### Band gap, maximum zone-centre phonon frequency without LO shift and lattice parameter a for crystals of space group Fm-3m that contain ruthenium

The following table gives band gap, maximum zone-centre phonon frequency without LO shift and lattice parameter a for 7 crystals of space group Fm-3m that contain ruthenium. These are calculated values, obtained with VASP 6.6.1 at the PBEsol level.

```json
[
  {"crystal": "Mg2RuH6", "band gap (eV)": 3.0, "max. phonon at Γ, no LO shift (cm⁻¹)": 1992.82, "a (Å)": 6.5690},
  {"crystal": "Ca2RuH6", "band gap (eV)": 2.4, "max. phonon at Γ, no LO shift (cm⁻¹)": 1825.44, "a (Å)": 7.1235},
  {"crystal": "Sr2RuH6", "band gap (eV)": 2.1, "max. phonon at Γ, no LO shift (cm⁻¹)": 1776.33, "a (Å)": 7.5245},
  {"crystal": "Ba2RuH6", "band gap (eV)": 1.8, "max. phonon at Γ, no LO shift (cm⁻¹)": 1735.15, "a (Å)": 7.9274},
  {"crystal": "Ba2TaRuO6", "band gap (eV)": 0.0, "max. phonon at Γ, no LO shift (cm⁻¹)": 788.37, "a (Å)": 8.0721},
  {"crystal": "Ba2CeRuO6", "band gap (eV)": 0.0, "max. phonon at Γ, no LO shift (cm⁻¹)": 716.00, "a (Å)": 8.3838},
  {"crystal": "GaRu3", "band gap (eV)": 0.0, "max. phonon at Γ, no LO shift (cm⁻¹)": 212.87, "a (Å)": 6.0242}
]
```

Of the crystals listed, Mg2RuH6 has the highest maximum zone-centre phonon frequency without LO shift (1992.82 cm⁻¹) and GaRu3 the lowest (212.87 cm⁻¹). The data suggest that the band gap is generally larger for crystals with a higher maximum zone-centre phonon frequency without LO shift. Down one group of the periodic table, the maximum zone-centre phonon frequency without LO shift drops step by step: Mg2RuH6 1992.82 cm⁻¹, Ca2RuH6 1825.44 cm⁻¹, Sr2RuH6 1776.33 cm⁻¹, Ba2RuH6 1735.15 cm⁻¹.